Crystals that contain sulfur: calculated volume per atom, density and band gap

We calculated the volume per atom, density and band gap of 9 crystals that contain sulfur with PBE, using VASP, and collect the results in the table below.

| crystal | volume per atom (Å³) | density (g/cm³) | band gap (eV) |
|---|---|---|---|
| Al2S3 (C2/m) | 19.2 | 2.603 | 1.7 |
| In5PS4Cl2 (Amm2) | 30.1 | 3.703 | 1.0 |
| SrSnS3 (R3m) | 24.7 | 4.064 | 0.3 |
| Ca2Zr2SO5 (Pmn2_1) | 14.8 | 4.213 | 2.7 |
| Nb2AlAsS4 (P-3m1) | 18.8 | 4.583 | 0.0 |
| Cd3Se2S (Imm2) | 28.5 | 5.116 | 0.6 |
| Ba6Sr6Pb4SO3 (Fmm2) | 33.6 | 5.578 | 0.0 |
| Hg5SeS4 (Immm) | 22.2 | 9.032 | 0.0 |
| ZnW6SiS6 (P-6) | 17.8 | 9.255 | 0.0 |

In general, the density decreases as the band gap increases, so that a larger band gap mostly goes with a lower density. This trend is not without exceptions. Ca2Zr2SO5 has a larger band gap than In5PS4Cl2 (2.7 eV against 1.0 eV), yet its density is higher (4.213 g/cm³ against 3.703 g/cm³).